We calculated the minimum optical phonon frequency, density of states near the Fermi level, density and mean nearest-neighbour distance of 11 crystals of space group P4/mmm. The method was r2SCAN, and the program was the unnamed code. The results fill the table below.

| crystal | min. optical phonon at Γ (cm⁻¹) | DOS within 0.2 eV of the Fermi level (states/eV per atom) | density (g/cm³) | mean nearest-neighbour distance (Å) |
|---|---|---|---|---|
| V2AlFe3 | 155.27 | 0.584 | 7.05 | 2.4426 |
| AlCu2Mo | 150.49 | 0.268 | 7.94 | 2.5478 |
| TaNbV2C4 | 126.87 | 0.494 | 8.62 | 2.1547 |
| TiTa2Al | 112.68 | 1.084 | 10.70 | 2.8112 |
| HfTiGe2 | 91.95 | 0.236 | 8.23 | 2.6541 |
| Al2CoAg | 91.92 | 0.230 | 6.64 | 2.5470 |
| LiInO | 90.99 | 0.127 | 5.74 | 2.1524 |
| YGa5Co | 87.73 | 0.252 | 6.96 | 2.5941 |
| Ta2Al5Rh | 85.34 | 0.547 | 7.99 | 2.7203 |
| Nb5Co4W | 33.14 | 1.044 | 10.05 | 2.6619 |
| Hg3BN3 | 29.48 | 0.175 | 10.75 | 1.9560 |

As a rule, the mean nearest-neighbour distance goes up with the density of states near the Fermi level. It is a tendency, not a law. Not every crystal fits. V2AlFe3 has a higher density of states near the Fermi level than HfTiGe2, 0.584 states/eV per atom against 0.236 states/eV per atom. Yet its mean nearest-neighbour distance is smaller, 2.4426 Å against 2.6541 Å. TiTa2Al has the highest density of states near the Fermi level in the table, at 1.084 states/eV per atom. LiInO has the lowest, at 0.127 states/eV per atom.